Calculations with SevenNet-l3i5 in SevenNet gave distance to the site's neighbours and change in volume per atom for 14 point defects in crystals that contain aluminium. The table collects the results.

| crystal | crystal structure | defect | mean distance to neighbours (Å) | change in volume (%) |
|---|---|---|---|---|
| AlInSbAs | P3m1 | 11.1% Sn | 2.73 | 1.4 |
| Al3AsP2 | P3m1 | Ti-doped, cell of 24 atoms | 2.42 | 0.6 |
| Sc3Al | P6_3/mmc | 5.56% Y | 3.20 | 1.6 |
| Al3Pd2 | P-3m1 | Ni-doped, cell of 30 atoms | 2.64 | -1.2 |
| LaYAlGaO6 | R3 | Zn-doped, cell of 40 atoms | 2.07 | 2.3 |
| AlP | Imm2 | Se-doped, −1% biaxial strain in the (110) plane, cell of 32 atoms | 2.53 | 0.8 |
| Al2InN3 | P3m1 | Ga-doped, cell of 36 atoms | 2.01 | 0.6 |
| Al2Ni12BiSb | Fmm2 | Zn-doped, cell of 32 atoms | 2.58 | 0.0 |
| La3Al11 | Immm | 9.09% Zn | 2.93 | -0.6 |
| Ga3AlN4 | Pmc2_1 | Sn-doped, cell of 32 atoms | 2.09 | 3.0 |
| AlInO2 | P6_3/mmc | Pt-doped, cell of 32 atoms | 2.25 | -1.6 |
| AlBAs2 | P-4m2 | 8.33% Si | 2.39 | -0.4 |
| Al2GaAsP2 | P3m1 | Pb-doped, cell of 24 atoms | 2.67 | 3.3 |
| Al3GaIn2N6 | Cm | O-doped, cell of 36 atoms | 2.08 | 0.4 |

The change in volume per atom does not follow the distance to the site's neighbours in any clear way here. At 3.3 %, Pb-doped Al2GaAsP2 has the largest change in volume per atom in the table. At the other end stands Pt-doped AlInO2, with -1.6 %.